## Crystals of space group P-42m: bulk modulus, transverse speed of sound and lattice parameter a

The following data cover 8 crystals of space group P-42m. Their bulk modulus, transverse speed of sound and lattice parameter a were calculated with GFN1-xTB, using tblite 0.8.0.

```
crystal     bulk modulus (GPa)  transverse speed of sound (km/s)  a (Å)
Sc2Ga5InN8                  97                              2.64  4.556
SiGe5C2                     97                              3.10  5.250
Al2GaBAs4                   78                              2.78  5.418
Si2Ge5C                     85                              2.95  5.496
Al4SbAsP2                   61                              2.63  5.633
In4AsP2N                    64                              1.94  5.789
Ga4SbAsP2                   63                              2.55  5.804
Si6SnPb                     73                              2.65  5.819
```

Taking the 3 crystals that contain phosphorus separately gives a mean bulk modulus of 63 GPa, while the remaining crystals average 86 GPa. Crystals with a larger lattice parameter a tend to have a lower bulk modulus. Si6SnPb is an exception: its lattice parameter a is larger than that of Al4SbAsP2 (5.819 Å against 5.633 Å), yet its bulk modulus is higher (73 GPa against 61 GPa).